This table collects minimum optical phonon frequency and elastic constant C12 for 16 crystals of two elements, all obtained from EAM calculations in LAMMPS 22 Jul 2025.

| crystal | min. optical phonon at Γ (cm⁻¹) | C12 (GPa) |
|---|---|---|
| ZrFe2 (cubic Laves) | 179 | 149.5 |
| Ni3Pt (Cu3Au type) | 154 | 185.1 |
| CoMo2 (I4/mcm) | 148 | 192.5 |
| Cu3Pd (Cu3Au type) | 140 | 114.7 |
| FeNi2 (CdI2 type) | 105 | 108.4 |
| PdPt3 (Cu3Au type) | 103 | 254.1 |
| Ag4Mo (I4/m) | 103 | 81.8 |
| PtMo3 (Pm-3n) | 91 | 169.4 |
| FeAu3 (Cu3Au type) | 89 | 162.0 |
| Co3Cu2 (P-3m1) | 85 | 154.8 |
| Pd2Pt7 (P-31m) | 64 | 241.2 |
| NiAg (P3m1) | 58 | 97.2 |
| Ni3Pd2 (R-3m) | 57 | 111.6 |
| Ag2Au7 (P-31m) | 46 | 132.4 |
| Co7Cu3 (P3m1) | 39 | 135.6 |
| Ni3Pd (P-3m1) | 20 | 124.5 |

The extremes of minimum optical phonon frequency are 179 cm⁻¹ for ZrFe2 and 20 cm⁻¹ for Ni3Pd. Sorting by elastic constant C12 gives no clear ordering of the minimum optical phonon frequency.